We calculated the mean nearest-neighbour distance, surface energy and density of states near the Fermi level of 6 films with (0001) faces at the PBEsol level with VASP 6.6.1. The values are listed in the table below.

```
crystal         crystal structure    film  mean nearest-neighbour distance (Å)  surface energy (J/m²)  DOS within 0.2 eV of the Fermi level (states/eV per atom)
Sb(0001)                     R-3m  11.1 Å                               2.9227                   0.29                                                        0.1
Au(0001)                 P6_3/mmc  16.8 Å                               2.8661                   0.96                                                        0.3
Ag(0001)                      hcp  16.4 Å                               2.8615                   0.99                                                        0.3
Ga2InAu2(0001)           P6_3/mmc   6.4 Å                               2.5957                   0.76                                                        0.3
TaSi2(0001)                P6_422   4.4 Å                               2.5607                   2.42                                                        0.6
Co(0001)                      hcp   4.0 Å                               2.3590                   2.46                                                        0.8
```

Sb(0001) shows the largest mean nearest-neighbour distance of all entries, 2.9227 Å. At the other end of the range lies Co(0001), with 2.3590 Å. There is a general tendency for the mean nearest-neighbour distance to decrease as the density of states near the Fermi level increases.